Transverse speed of sound, longitudinal speed of sound, Poisson's ratio and density of states near the Fermi level of crystals that contain zinc: calculated values

Listed below are 12 crystals that contain zinc with their transverse speed of sound, longitudinal speed of sound, Poisson's ratio and density of states near the Fermi level, calculated in VASP 6.6.1 at the PBEsol level.

| crystal | structure | transverse speed of sound (km/s) | longitudinal speed of sound (km/s) | Poisson's ratio | DOS within 0.2 eV of the Fermi level (states/eV per atom) |
|---|---|---|---|---|---|
| CsZn4Sb2As | P4/mmm | 1.51 | 2.9 | 0.31 | 0.146 |
| Zn4InAs3 | P4/mmm | 1.45 | 3.1 | 0.36 | 0.173 |
| ZnCdSn2O4 | P4/mmm | 2.23 | 4.9 | 0.37 | 0.179 |
| Zn3Au | Cu3Au type | 1.49 | 3.7 | 0.40 | 0.247 |
| TaZn3 | Cu3Au type | 2.75 | 4.9 | 0.27 | 0.314 |
| ZnIn | C2/m | 1.55 | 3.3 | 0.35 | 0.344 |
| Zn3Pt | P-6m2 | 1.99 | 4.1 | 0.34 | 0.366 |
| MgZn2Te3 | P-3m1 | 1.97 | 3.8 | 0.32 | 0.409 |
| LaZnPd2 | P6_3/mmc | 1.91 | 4.0 | 0.35 | 0.430 |
| ZrZn3 | Cu3Au type | 2.65 | 4.9 | 0.30 | 0.652 |
| LaZnSi | P6_3/mmc | 3.22 | 5.3 | 0.21 | 0.752 |
| Ac2ZnGe | Heusler | 1.60 | 3.1 | 0.31 | 0.877 |

LaZnSi shows the highest longitudinal speed of sound in the table, 5.3 km/s. The lowest longitudinal speed of sound, 2.9 km/s, belongs to CsZn4Sb2As. Ordering the crystals by transverse speed of sound shows that the longitudinal speed of sound is generally higher where the transverse speed of sound is higher. The tendency does not hold for Ac2ZnGe compared with Zn3Au. Although the transverse speed of sound of Ac2ZnGe is higher, at 1.60 km/s against 1.49 km/s, its longitudinal speed of sound of 3.1 km/s is lower than the 3.7 km/s of Zn3Au.